We calculated the minimum direct gaps of 12 crystals that contain oxygen with HSE06@PBE, running GPAW, and the values are set out in the table below. Before these calculations, the structures had been relaxed with a different method, PBEsol. Unlike the other columns, the mean atomic mass was not calculated but taken from the chemical formula.

| crystal | structure | minimum direct gap (eV) | mean atomic mass (u) |
|---|---|---|---|
| PbZrO3 | P4mm | 3.683 | 69.28 |
| La5AlO9 | P3m1 | 4.263 | 57.70 |
| HfGe2SnO8 | Cmm2 | 3.599 | 47.54 |
| K3TaNb2O9 | Cmmm | 3.850 | 41.87 |
| HfSi2GeO8 | Pm | 3.917 | 36.27 |
| SiGe2SnO8 | Imm2 | 3.623 | 35.00 |
| NaNbO3 | P4/mbm | 3.932 | 32.78 |
| Si2GeSnO8 | P2/m | 4.388 | 31.29 |
| AlGaO3 | R32 | 5.956 | 28.94 |
| Al4SiSnO10 | Amm2 | 5.527 | 25.92 |
| Mg3ZnO4 | C2/m | 5.545 | 25.29 |
| SiO2 | P2_1 | 7.424 | 20.03 |

As a tendency, the minimum direct gap decreased across the table as the mean atomic mass increased. One exception was La5AlO9: its mean atomic mass was higher than that of SiGe2SnO8 (57.70 u against 35.00 u), yet its minimum direct gap, 4.263 eV, was larger than the 3.623 eV of SiGe2SnO8.